Log entry: volume per atom and minimum direct gap of crystals of space group Pmn2_1

I calculated the volume per atom and minimum direct gap of 10 crystals of space group Pmn2_1 with r2SCAN in GPAW 26.7.0, and the table below lists the results. The mean atomic mass is fixed by the formula, so it is not part of the calculated results.

```
crystal    volume per atom (Å³)  minimum direct gap (eV)  mean atomic mass (u)
AlCuTe2                    27.6                      0.5                 86.43
Cd2SeS                     27.0                      1.2                 83.96
CdAg2GeS4                  23.0                      1.0                 66.13
AlCuSe2                    21.9                      0.3                 62.12
AlInAsP                    24.2                      1.8                 61.92
Ga2AsP                     21.7                      1.5                 61.34
CdCu2GeS4                  19.9                      0.8                 55.05
Cu3AsS4                    18.2                      0.2                 49.23
Al2AsP                     21.7                      1.8                 39.96
Si3Ge                      20.8                      0.6                 39.22
```

- The volume per atom runs from 18.2 Å³ for Cu3AsS4 up to 27.6 Å³ for AlCuTe2.
- I see a tendency for the volume per atom to be larger where the mean atomic mass is higher.
- CdCu2GeS4 and Al2AsP do not fit the trend: mean atomic mass 55.05 u against 39.96 u, yet volume per atom 19.9 Å³ against 21.7 Å³, so the volume per atom of CdCu2GeS4 is smaller.